Density and minimum optical phonon frequency for crystals that contain germanium

The table below gives the density and minimum optical phonon frequency of 8 crystals that contain germanium, which I calculated with PBE in the unnamed plane-wave code.

```
crystal    structure  density (g/cm³)  min. optical phonon at Γ (cm⁻¹)
Si2GeN4         Imma             4.86                           168.45
SiGe2           Pnnm             5.14                            55.82
Si2Ge3Pb          Cm             5.27                            47.02
GeSn2          I-4m2             5.32                            41.00
Ge2C           P-3m1             5.50                            67.10
GeSn2C          Pmm2             5.90                            54.79
HfTiGe2O6     P4/mmm             6.04                          -245.58
GeSnO4        P2_1/c             6.36                           128.37
```

The density ranges from 4.86 g/cm³ for Si2GeN4 to 6.36 g/cm³ for GeSnO4. In this set, knowing the density of a crystal tells little about its minimum optical phonon frequency. Taking only the 3 crystals that contain silicon, the mean density is 5.09 g/cm³, compared with 5.82 g/cm³ for all other entries. PBE usually gives volumes slightly larger than measured, and so densities slightly too low. Where the table gives a negative phonon frequency, the frequency is imaginary. In that case I regard the structure as unstable in this form.